## Densities of states near the Fermi level of crystals of two elements

Using FLEUR MaX-R8.1 at the LDA (VWN) level, the densities of states near the Fermi level were computed for 11 crystals of two elements, and the table below reports them. Before these calculations, the crystal structures had been relaxed with a different method, PBEsol. The mean atomic mass listed here is derived from the formula, not computed by the workflow.

\begin{tabular}{lrr}
\hline
crystal & DOS within 0.2 eV of the Fermi level (states/eV per atom) & mean atomic mass (u) \\
\hline
CrP (Pnma) & 0.826 & 41.5 \\
CoNi (CsCl type) & 1.834 & 58.8 \\
AlRu (NiAs type) & 0.557 & 64.0 \\
YCu (CsCl type) & 0.586 & 76.2 \\
NaCd3 (Cu3Au type) & 0.354 & 90.1 \\
MgAu (CsCl type) & 0.281 & 110.6 \\
In3Pd2 (P-3m1) & 0.291 & 111.5 \\
PtRu3 (Cu3Au type) & 0.998 & 124.6 \\
PtRu2 (P6\_3/mmc) & 1.142 & 132.4 \\
Re5Mo3 (P4/mmm) & 0.882 & 152.4 \\
PtBi (NiAs type) & 0.465 & 202.0 \\
\hline
\end{tabular}

The values for mean atomic mass and density of states near the Fermi level appear unrelated in this table. The highest density of states near the Fermi level in this set belongs to CoNi (1.834 states/eV per atom), and the lowest density of states near the Fermi level belongs to MgAu (0.281 states/eV per atom).